Calculated formation energies for crystals that contain molybdenum

None of the values in this table are measured. The formation energies of these 16 crystals that contain molybdenum come from PBE calculations carried out in SIESTA. One column is not a result of the calculations at all: the mean atomic mass is given by the formula.

\begin{tabular}{lrrr}
\hline
crystal & structure & formation energy (eV/atom) & mean atomic mass (u) \\
\hline
MnMo3 & R-3m & 0.11 & 85.70 \\
YTaW2Mo2 & Imm2 & 0.10 & 138.24 \\
IrMo & P-3m1 & 0.10 & 144.09 \\
Ga2Fe3Mo3C2 & P-4m2 & 0.04 & 61.89 \\
PtRhMo2 & P3m1 & 0.02 & 122.47 \\
W2Mo & C2/m & 0.00 & 154.54 \\
CoNiIrMo & Pmmm & -0.07 & 101.45 \\
Nb2RuMo & P4/mmm & -0.23 & 95.71 \\
ReMoP2 & P-3m1 & -0.34 & 86.03 \\
WMo5N6 & C2/m & -0.58 & 62.30 \\
HfMoS4 & P-4m2 & -0.87 & 67.11 \\
ScMoN3 & P4mm & -0.92 & 36.59 \\
Hf2CrMoN4 & P4mm & -1.20 & 70.12 \\
MgCd2MoO6 & I4/m & -1.75 & 44.11 \\
WMoO6 & Pmm2 & -2.02 & 46.97 \\
WMoO6 & P4/nmm & -2.13 & 46.97 \\
\hline
\end{tabular}

In most cases, going to a crystal with a higher formation energy also brings a higher mean atomic mass. The tendency does not hold everywhere. Take MnMo3 and W2Mo: MnMo3 has the higher formation energy, 0.11 eV/atom against 0.00 eV/atom, but its mean atomic mass of 85.70 u is lower than the 154.54 u of W2Mo. Averaged over the 3 crystals that contain oxygen, the formation energy is -1.97 eV/atom, compared with -0.30 eV/atom for the remaining ones. The formation energy runs from -2.13 eV/atom for WMoO6 (P4/nmm) up to 0.11 eV/atom for MnMo3.